Collected below are the ionisation energy, band gap and electron affinity of 8 films with (111) faces, obtained from PBEsol calculations carried out with VASP.

```
crystal,crystal structure,film,ionisation energy (eV),band gap (eV),electron affinity (eV)
Ca3Cl2F4(111),–,"9 Å, Cl at the surface",8.54,5.607,2.936
SrF2(111),fluorite,16.6 Å,7.75,6.503,1.243
Ge4F(111),–,"13 Å, H-capped, F at the surface",7.04,0.162,6.877
Li2Te(111),antifluorite,3.7 Å,4.75,3.145,1.604
Si4H(111),–,"13 Å, H-capped, H at the surface",4.73,0.857,3.870
Si(111),diamond,"15.8 Å, H-capped",4.70,0.774,3.928
Ge(111),diamond,"9.9 Å, H-capped",4.47,0.427,4.041
C(111),diamond,"4.1 Å, H-capped",4.09,3.052,1.033
```

- The table shows a general tendency for the electron affinity to decrease with increasing band gap, even if individual crystals depart from it.
- A comparison of Ca3Cl2F4(111) with C(111) runs the other way. With 5.607 eV against 3.052 eV, the band gap of Ca3Cl2F4(111) is larger, while its electron affinity, 2.936 eV against 1.033 eV, is larger.
- At the upper end of the electron affinity values stands Ge4F(111) with 6.877 eV. The lower end is held by C(111), with 1.033 eV.